We calculate the mean nearest-neighbour distance, minimum optical phonon frequency and maximum zone-centre phonon frequency without LO shift of 16 crystals of space group P3m1 with PET-MAD-S 1.6 in UPET, and the following table reports the results.

```
crystal      mean nearest-neighbour distance (Å)  min. optical phonon at Γ (cm⁻¹)  max. phonon at Γ, no LO shift (cm⁻¹)
Si7Ge                                       2.36                               80                                   500
Si4GePb                                     2.41                               50                                   484
Nb3Al2WC2                                   2.32                               76                                   621
Y5GaN6                                      2.25                               94                                   744
HgPb5Te3S3                                  2.85                              -30                                   249
AlCuNF                                      1.83                              -77                                   780
Ga3InSb2As2                                 2.56                               34                                   252
Mg3CdS4                                     2.46                               45                                   394
MgCdHgS3                                    2.50                               28                                   358
MgCdS2                                      2.48                               65                                   332
Cd3Hg5S8                                    2.56                               13                                   290
MgPbSe2                                     2.67                              -29                                   273
Al4In2As5N                                  2.35                               35                                   711
HfHgSbN                                     2.28                               33                                   694
Al3BiAs2                                    2.51                               48                                   362
YAlInN3                                     2.24                              117                                   664
```

As a rule, though not without exception, the crystals with the larger mean nearest-neighbour distance show the lower maximum zone-centre phonon frequency without LO shift. One exception concerns Al4In2As5N and YAlInN3: Al4In2As5N has the larger mean nearest-neighbour distance, 2.35 Å compared with 2.24 Å, but its maximum zone-centre phonon frequency without LO shift, 711 cm⁻¹, is higher than the 664 cm⁻¹ of YAlInN3.

In the table, a negative frequency denotes an imaginary one, and an imaginary frequency indicates that the structure is not stable in this form.